Computed maximum atomic spin moment and surface energy for films with (11-20) faces

Using PBEsol as implemented in Quantum ESPRESSO, we computed the maximum atomic spin moment and surface energy of 6 films with (11-20) faces. The table below summarizes these values.

```
crystal         crystal structure   film  max. spin moment of an atom (μB)  surface energy (J/m²)
VC(11-20)                 WC type  5.6 Å                              0.15                   2.84
CoRh(11-20)                  R-3m  7.8 Å                              2.01                   2.63
Co2Cu(11-20)            CdI2 type  4.9 Å                              1.88                   2.57
NiCu(11-20)                  R-3m  4.9 Å                              0.49                   2.46
CrSe(11-20)             NiAs type  5.5 Å                              3.03                   0.78
Cr2SbTe(11-20)              P-6m2  4.0 Å                              3.15                   0.68
```

There is a broad tendency for the maximum atomic spin moment to be smaller in crystals whose surface energy is higher. An exception is CoRh(11-20): its surface energy is higher than that of NiCu(11-20) (2.63 J/m² against 2.46 J/m²), yet its maximum atomic spin moment is larger (2.01 μB against 0.49 μB). The highest surface energy in the table belongs to VC(11-20) (2.84 J/m²), and the lowest belongs to Cr2SbTe(11-20) (0.68 J/m²).